Computed defect formation energy, gap between filled and empty levels and maximum atomic spin moment of selected silicon vacancies in crystals that contain nitrogen

The table lists the defect formation energy, gap between filled and empty levels and maximum atomic spin moment of 8 silicon vacancies in crystals that contain nitrogen, calculated with r2SCAN in VASP 6.6.1.

| crystal | crystal structure | defect | defect formation energy (eV) | gap between filled and empty levels (eV) | max. spin moment of an atom (μB) |
|---|---|---|---|---|---|
| Si2N2O | Cmc2_1 | Si vacancy, cell of 29 atoms | 13.05 | 0.938 | 0.64 |
| Si5GeN8 | Pm | Si vacancy (site 2 of 5), cell of 27 atoms | 11.98 | 0.000 | 0.74 |
| Si3Ge3N8 | Cc | Si vacancy (site 1 of 3), cell of 27 atoms | 11.82 | 0.000 | 0.72 |
| LiSi2N3 | Cmc2_1 | Si vacancy, cell of 35 atoms | 11.55 | 0.347 | 1.06 |
| MgSiN2 | I-42d | Si vacancy, cell of 31 atoms | 11.18 | 0.847 | 0.58 |
| Si2GeN4 | Imma | Si vacancy (4-fold site), cell of 55 atoms | 10.75 | 0.000 | 0.51 |
| Ge2SiN4 | Cc | Si vacancy, cell of 27 atoms | 10.14 | 0.678 | 0.56 |
| Si3N4 | P6_3/m | Si vacancy, cell of 41 atoms | 9.00 | 0.000 | 0.72 |

The data give no consistent trend linking maximum atomic spin moment to gap between filled and empty levels. The gap between filled and empty levels averages 0.170 eV over the 4 entries that contain germanium and 0.533 eV over all other entries. All defects are neutral, and their energies refer to exchange of atoms with the pure elements.